This memo covers 6 crystals of space group R3m. Their density, maximum zone-centre phonon frequency without LO shift and lattice parameter a come from PBE+D3(BJ) calculations run in CP2K and are given in the table that follows.

| crystal | density (g/cm³) | max. phonon at Γ, no LO shift (cm⁻¹) | a (Å) |
|---|---|---|---|
| In2AsP | 5.1 | 303.09 | 4.257 |
| GePbP2 | 5.2 | 412.03 | 3.845 |
| CdPbS2 | 5.2 | 277.38 | 4.218 |
| CdSnSbP | 5.3 | 303.04 | 4.391 |
| CdHgS2 | 6.1 | 289.34 | 4.180 |
| Sb2TeSe2 | 6.2 | 191.22 | 4.133 |

The highest maximum zone-centre phonon frequency without LO shift in the table belongs to GePbP2, and the lowest maximum zone-centre phonon frequency without LO shift belongs to Sb2TeSe2. In most rows, a higher density is paired with a lower maximum zone-centre phonon frequency without LO shift. Treat this as a tendency, not a rule.

CdSnSbP and CdPbS2 go against this tendency. The density of CdSnSbP (5.3 g/cm³) is higher than that of CdPbS2 (5.2 g/cm³), yet its maximum zone-centre phonon frequency without LO shift (303.04 cm⁻¹) is higher than the maximum zone-centre phonon frequency without LO shift of CdPbS2 (277.38 cm⁻¹). Group the rows into the 3 crystals that contain phosphorus and the rest. The first group has a mean maximum zone-centre phonon frequency without LO shift of 339.39 cm⁻¹, the second a mean of 252.65 cm⁻¹.